The table below lists the minimum direct gap and mean nearest-neighbour distance of 7 films with (110) faces, all calculated at the revPBE level with SIESTA.

| crystal | crystal structure | film | minimum direct gap (eV) | mean nearest-neighbour distance (Å) |
|---|---|---|---|---|
| Ga2SbAs(110) | – | 8 Å, Sb at the surface | 0.82 | 2.52 |
| GaAs(110) | – | 8 Å, As at the surface | 1.23 | 2.49 |
| BeTe(110) | zinc blende | 9.9 Å | 2.52 | 2.43 |
| Ga2AsP(110) | – | 8 Å, P at the surface | 1.32 | 2.43 |
| CuInS2(110) | I-42d | 3.9 Å | 1.32 | 2.37 |
| BP(110) | zinc blende | 8.0 Å | 1.29 | 1.95 |
| TiO2(110) | C2/m | 10.7 Å | 2.77 | 1.84 |

In most cases, the crystal with the larger mean nearest-neighbour distance of a given pair is the one with the smaller minimum direct gap. The tendency does not hold for BeTe(110) and BP(110). Although the mean nearest-neighbour distance of BeTe(110) is larger (2.43 Å as against 1.95 Å), its minimum direct gap of 2.52 eV is larger than the 1.29 eV of BP(110).

A mean minimum direct gap of 1.12 eV is found for the 3 crystals that contain gallium, and one of 1.98 eV for the remaining crystals. At 2.77 eV, the minimum direct gap of TiO2(110) is the largest in the table, whereas that of Ga2SbAs(110), at 0.82 eV, is the smallest.